Calculated formation energy, density and mean nearest-neighbour distance of crystals of space group R3m that contain oxygen

In this exercise we examine 11 crystals of space group R3m that contain oxygen. The table reports their formation energy, density and mean nearest-neighbour distance, each calculated with MACE-MPA-0+D3(BJ) as implemented in MACE 0.3.16.

```json
[
  {"crystal": "Zn4Se3O", "formation energy (eV/atom)": -0.77, "density (g/cm³)": 5.36, "mean nearest-neighbour distance (Å)": 2.276},
  {"crystal": "Zn2In2CdO6", "formation energy (eV/atom)": -1.54, "density (g/cm³)": 6.23, "mean nearest-neighbour distance (Å)": 2.060},
  {"crystal": "Zn2Ga2CdO6", "formation energy (eV/atom)": -1.67, "density (g/cm³)": 6.01, "mean nearest-neighbour distance (Å)": 1.996},
  {"crystal": "InGaZnO4", "formation energy (eV/atom)": -1.85, "density (g/cm³)": 6.21, "mean nearest-neighbour distance (Å)": 2.000},
  {"crystal": "AlInCdO4", "formation energy (eV/atom)": -2.09, "density (g/cm³)": 6.07, "mean nearest-neighbour distance (Å)": 2.005},
  {"crystal": "Zn2Al2CdO6", "formation energy (eV/atom)": -2.14, "density (g/cm³)": 5.27, "mean nearest-neighbour distance (Å)": 1.956},
  {"crystal": "MgZnO2", "formation energy (eV/atom)": -2.20, "density (g/cm³)": 4.20, "mean nearest-neighbour distance (Å)": 1.981},
  {"crystal": "ScZnInO4", "formation energy (eV/atom)": -2.38, "density (g/cm³)": 5.35, "mean nearest-neighbour distance (Å)": 2.043},
  {"crystal": "K2TaNbO6", "formation energy (eV/atom)": -2.77, "density (g/cm³)": 5.69, "mean nearest-neighbour distance (Å)": 2.116},
  {"crystal": "Ca2ZrSnO6", "formation energy (eV/atom)": -2.88, "density (g/cm³)": 4.60, "mean nearest-neighbour distance (Å)": 2.104},
  {"crystal": "KTaO3", "formation energy (eV/atom)": -2.89, "density (g/cm³)": 6.91, "mean nearest-neighbour distance (Å)": 2.170}
]
```

The formation energy is highest for Zn4Se3O, which reaches -0.77 eV/atom, and lowest for KTaO3, which has -2.89 eV/atom. In this table, the formation energy and the density show no clear relation to each other.

With formation energies of -2.88 eV/atom and -2.89 eV/atom, Ca2ZrSnO6 and KTaO3 are almost alike in this respect, yet the density is 4.60 g/cm³ for the one and 6.91 g/cm³ for the other. The formation energy increases steadily along Zn2Al2CdO6 -2.14 eV/atom, Zn2Ga2CdO6 -1.67 eV/atom, Zn2In2CdO6 -1.54 eV/atom, where one element is replaced by the next one down its group. Averaged over the 7 crystals that contain zinc, the formation energy is -1.79 eV/atom. For the remaining crystals the mean is -2.66 eV/atom.